## The minimum direct gaps of crystals of three elements

Using PBEsol in GPAW, I worked out the minimum direct gaps for 10 crystals of three elements, and these calculated values make up the table below. Prior to the calculations reported here, each structure was relaxed with r2SCAN. The mean atomic mass was not calculated but simply worked out from each formula.

```json
[
  {"crystal": "PbSO3", "structure": "P2_1/m", "minimum direct gap (eV)": 3.1, "mean atomic mass (u)": 57},
  {"crystal": "LiInTe2", "structure": "I-42d", "minimum direct gap (eV)": 1.4, "mean atomic mass (u)": 94},
  {"crystal": "ZrHfO4", "structure": "C2/m", "minimum direct gap (eV)": 4.8, "mean atomic mass (u)": 56},
  {"crystal": "HfSi3O8", "structure": "Fmm2", "minimum direct gap (eV)": 5.2, "mean atomic mass (u)": 33},
  {"crystal": "Pb2SbBr", "structure": "P3m1", "minimum direct gap (eV)": 0.6, "mean atomic mass (u)": 154},
  {"crystal": "NaBiTe2", "structure": "R-3m", "minimum direct gap (eV)": 1.3, "mean atomic mass (u)": 122},
  {"crystal": "Mg3ZnO4", "structure": "P-43m", "minimum direct gap (eV)": 2.6, "mean atomic mass (u)": 25},
  {"crystal": "SiGeO4", "structure": "Pc", "minimum direct gap (eV)": 4.6, "mean atomic mass (u)": 27},
  {"crystal": "ZrHfS4", "structure": "I-4m2", "minimum direct gap (eV)": 0.8, "mean atomic mass (u)": 66},
  {"crystal": "HfTiO4", "structure": "C2/m", "minimum direct gap (eV)": 3.4, "mean atomic mass (u)": 48}
]
```

Broadly speaking, the mean atomic mass falls as the minimum direct gap rises, though there are some exceptions. ZrHfO4 goes against this. Its minimum direct gap is larger than that of Mg3ZnO4 (4.8 eV against 2.6 eV), yet its mean atomic mass is higher (56 u against 25 u).